The table below lists the effective electron mass and electronic permittivity of 9 crystals of space group P2_1 that contain oxygen, all calculated with PBEsol in VASP.

```
crystal   electron mass (mₑ)  electronic relative permittivity
ZrNbNO3                 2.41                              7.39
HfTiO4                  1.91                              6.27
YNbO4                   1.48                              5.68
YTaO4                   1.39                              5.32
ZrHfO4                  1.33                              5.10
NbInS2O2                0.83                              9.28
SiCO4                   0.59                              2.89
AlNO4                   0.56                              2.73
SiGeN2O                 0.42                              3.71
```

Sorting the table by effective electron mass shows the electronic permittivity mostly rising with it, so crystals with a larger effective electron mass usually have a higher electronic permittivity. The tendency does not hold for YNbO4 and NbInS2O2. Although the effective electron mass of YNbO4 is larger (1.48 mₑ against 0.83 mₑ), its electronic permittivity is lower than that of NbInS2O2 (5.68 against 9.28). Of all the crystals in the table, ZrNbNO3 has the largest effective electron mass at 2.41 mₑ, while SiGeN2O has the smallest at 0.42 mₑ.